# Volume per atom and density of states near the Fermi level of crystals that contain platinum

The table lists the volume per atom and density of states near the Fermi level of 9 crystals that contain platinum. All values were calculated with LDA in SIESTA.

| crystal | structure | volume per atom (Å³) | DOS within 0.2 eV of the Fermi level (states/eV per atom) |
|---|---|---|---|
| Cu3Pt | Pmmm | 11.95 | 0.3 |
| CoPdPtW | Pmmm | 13.43 | 1.4 |
| AlPt3 | Cu3Au type | 14.30 | 0.7 |
| Al3NiPt | P3m1 | 14.41 | 0.2 |
| PdPt3 | Cu3Au type | 14.57 | 1.7 |
| NiPt2Sn | P4/mmm | 14.69 | 0.4 |
| Mg2PtSi | P6_3/mmc | 16.43 | 0.2 |
| PtSb | NiAs type | 20.46 | 0.4 |
| Ag3PtSn4 | P2/m | 21.46 | 0.4 |

The volume per atom ranges from 11.95 Å³ for Cu3Pt to 21.46 Å³ for Ag3PtSn4. Volume per atom and density of states near the Fermi level vary without a clear pattern across the table.